## Calculated net spin moment per atom, surface energy and work function for films with (001) faces

Using the unnamed code with PBEsol, we calculated the net spin moment per atom, surface energy and work function of 12 films with (001) faces. The table summarises these values.

```json
[
  {"crystal": "FeCo2(001)", "crystal structure": "Cmcm", "film": "4.1 Å", "net moment per atom (μB)": 2.00, "surface energy (J/m²)": 2.45, "work function (eV)": 5.1},
  {"crystal": "Mn2Fe3(001)", "crystal structure": "Fmmm", "film": "9.9 Å", "net moment per atom (μB)": 1.68, "surface energy (J/m²)": 3.00, "work function (eV)": 5.0},
  {"crystal": "GaMo4S8(001)", "crystal structure": "F-43m", "film": "14.5 Å", "net moment per atom (μB)": 0.02, "surface energy (J/m²)": 0.53, "work function (eV)": 5.0},
  {"crystal": "FeGe(001)", "crystal structure": "P2_13", "film": "4.6 Å", "net moment per atom (μB)": 1.02, "surface energy (J/m²)": 1.47, "work function (eV)": 4.6},
  {"crystal": "MnGaFeAs(001)", "crystal structure": "P2_1", "film": "14.1 Å", "net moment per atom (μB)": 0.94, "surface energy (J/m²)": 1.61, "work function (eV)": 4.5},
  {"crystal": "MnSi(001)", "crystal structure": "P2_13", "film": "6.7 Å", "net moment per atom (μB)": 0.85, "surface energy (J/m²)": 2.49, "work function (eV)": 4.4},
  {"crystal": "Fe(001)", "crystal structure": "bcc", "film": "12.7 Å", "net moment per atom (μB)": 2.32, "surface energy (J/m²)": 3.10, "work function (eV)": 4.0},
  {"crystal": "VInO3(001)", "crystal structure": "Pnma", "film": "7.8 Å", "net moment per atom (μB)": 0.27, "surface energy (J/m²)": 0.97, "work function (eV)": 4.0},
  {"crystal": "Al3Fe4(001)", "crystal structure": "I4/mmm", "film": "9.8 Å", "net moment per atom (μB)": 1.11, "surface energy (J/m²)": 1.25, "work function (eV)": 3.7},
  {"crystal": "Ti2CrN3(001)", "crystal structure": "Immm", "film": "17.5 Å", "net moment per atom (μB)": 0.34, "surface energy (J/m²)": 2.80, "work function (eV)": 3.4},
  {"crystal": "SrNiO2(001)", "crystal structure": "Cmcm", "film": "3.7 Å", "net moment per atom (μB)": 0.25, "surface energy (J/m²)": 1.05, "work function (eV)": 3.3},
  {"crystal": "Sr2VO4(001)", "crystal structure": "I4/mmm", "film": "12.6 Å", "net moment per atom (μB)": 0.11, "surface energy (J/m²)": 0.68, "work function (eV)": 1.8}
]
```

The largest net spin moment per atom in the table belongs to Fe(001) (2.32 μB). The smallest net spin moment per atom belongs to GaMo4S8(001) (0.02 μB). Crystals with a larger net spin moment per atom mostly have a higher surface energy as well, although this is a tendency rather than a strict rule. An exception appears with Al3Fe4(001) and Ti2CrN3(001). The surface energy of Al3Fe4(001) is lower (1.25 J/m², against 2.80 J/m² for Ti2CrN3(001)), even though Al3Fe4(001) has the larger net spin moment per atom (1.11 μB, against 0.34 μB). A similar case involves FeGe(001) and MnSi(001). Comparing the two, FeGe(001) has the larger net spin moment per atom at 1.02 μB, whereas MnSi(001) has 0.85 μB. Even so, the surface energy of FeGe(001) is lower than that of MnSi(001), 1.47 J/m² against 2.49 J/m². The 6 crystals that contain iron have a mean net spin moment per atom of 1.51 μB, while the others have a mean of 0.31 μB.